This page gives calculated lattice parameter a, effective hole mass and maximum zone-centre phonon frequency without LO shift for 6 crystals with the fluorite structure. The calculations were done in GPAW at the PBE level.

| crystal | a (Å) | hole mass (mₑ) | max. phonon at Γ, no LO shift (cm⁻¹) |
|---|---|---|---|
| CdF2 | 5.47 | 2.77 | 284 |
| CaF2 | 5.51 | 2.04 | 304 |
| MgF2 | 5.00 | 2.04 | 386 |
| HfO2 | 5.10 | 0.73 | 571 |
| ZrO2 | 5.10 | 0.71 | 555 |
| TiO2 | 4.84 | 0.58 | 562 |

On the whole, the maximum zone-centre phonon frequency without LO shift and the effective hole mass move in opposite directions: a higher maximum zone-centre phonon frequency without LO shift tends to come with a smaller effective hole mass. The trend breaks for HfO2 and ZrO2. HfO2 has a maximum zone-centre phonon frequency without LO shift of 571 cm⁻¹ and ZrO2 one of 555 cm⁻¹, yet the effective hole mass is 0.73 mₑ for HfO2 and 0.71 mₑ for ZrO2, so larger for HfO2.